### The density and mean nearest-neighbour distance of crystals of two elements

Using VASP 6.6.1 at the HSE06+D3 level, the density and mean nearest-neighbour distance were worked out for 20 crystals of two elements, as the table shows. The mean atomic mass in the table was not a result of the calculations. It followed directly from the chemical formula.

```
crystal            density (g/cm³)  mean nearest-neighbour distance (Å)  mean atomic mass (u)
H3C5 (P2_1/c)                  1.4                                 1.16                   7.9
HC2 (P2_1/c)                   1.4                                 1.19                   8.3
CF4 (C2/c)                     2.2                                 1.33                  17.6
SN (P2_1/c)                    2.1                                 1.62                  23.0
RuO4 (C2/c)                    3.3                                 1.67                  33.0
AsCl5 (C2/m)                   2.5                                 2.19                  42.0
C5Br4 (P2_1/c)                 3.1                                 1.60                  42.2
ZrS2 (R-3m)                    3.6                                 2.56                  51.8
Al2Se5 (C2/m)                  4.1                                 2.40                  64.1
ZnSe (P6_222)                  5.8                                 2.49                  72.2
AuCl3 (P2_1/c)                 4.4                                 2.27                  75.8
GeSe2 (P2_1/c)                 4.4                                 2.36                  76.9
As2Se3 (Pnma)                  5.2                                 2.41                  77.4
InBr3 (C2/m)                   4.5                                 2.69                  88.6
HgCl2 (CdI2 type)              5.7                                 2.69                  90.5
HgCl2 (Pnma)                   5.1                                 2.29                  90.5
SnSe2 (P6_3mc)                 5.7                                 2.70                  92.2
In2Se3 (P-3m1)                 5.9                                 2.69                  93.3
WSe2 (P6_3/mmc)                9.4                                 2.51                 113.9
Sb2Te3 (R-3m)                  6.5                                 3.01                 125.3
```

Broadly, the crystals with the larger mean nearest-neighbour distances were also those with the higher mean atomic masses. A counterexample came from ZrS2 and HgCl2 (Pnma): with 2.56 Å the mean nearest-neighbour distance of ZrS2 was larger than the 2.29 Å of HgCl2 (Pnma), but its mean atomic mass of 51.8 u was lower than 90.5 u.